Formation energy, mean nearest-neighbour distance and density computed for crystals of four elements

16 crystals of four elements were calculated with rev-vdW-DF2 in CP2K. The table gives their formation energy, mean nearest-neighbour distance and density. The mean atomic mass is derived from the composition alone, not from the calculations.

```
crystal             formation energy (eV/atom)  mean nearest-neighbour distance (Å)  density (g/cm³)  mean atomic mass (u)
Pt2SnSb2Te6 (R3m)                        -0.09                                 2.95              7.9                   138
Ge2BiSbTe5 (Cm)                          -0.10                                 2.89              6.2                   124
WMoTe3S (P3m1)                           -0.30                                 2.65              8.0                   116
ZrHf2Te2Se4 (C2/m)                       -1.23                                 2.72              6.9                   113
GaGeSbTe4 (R3m)                          -0.09                                 2.93              6.2                   111
SbAsTe2Se (Cm)                           -0.10                                 2.87              6.0                   106
NbInTe2Se2 (P-6m2)                       -0.26                                 2.81              6.5                   103
ZrW3Si4Ge (Cm)                           -0.02                                 2.64             10.0                    92
TaNb2MoSe8 (Pmm2)                        -0.80                                 2.59              6.8                    91
WSnSe2S2 (P-6m2)                         -0.33                                 2.66              6.7                    87
Hf4ZnAl6Ag (C2/m)                        -0.44                                 2.76              8.4                    87
WMoTeS3 (P3m1)                           -0.75                                 2.49              7.0                    84
Al3InSb3N (R3m)                          -0.14                                 2.29              4.7                    72
AlGaW2S8 (Cm)                            -0.75                                 2.34              5.3                    60
VWMoSi6 (Fmm2)                           -0.36                                 2.59              6.9                    55
Si4Ge2PbC3 (R3m)                          0.15                                 2.12              5.3                    50
```

Where the mean nearest-neighbour distance is larger, the mean atomic mass is usually higher too. Compare NbInTe2Se2 with WMoTe3S: mean nearest-neighbour distance 2.81 Å and 2.65 Å, mean atomic mass 103 u and 116 u. Here the larger mean nearest-neighbour distance comes with the lower mean atomic mass. The mean nearest-neighbour distance is largest for Pt2SnSb2Te6 at 2.95 Å and smallest for Si4Ge2PbC3 at 2.12 Å.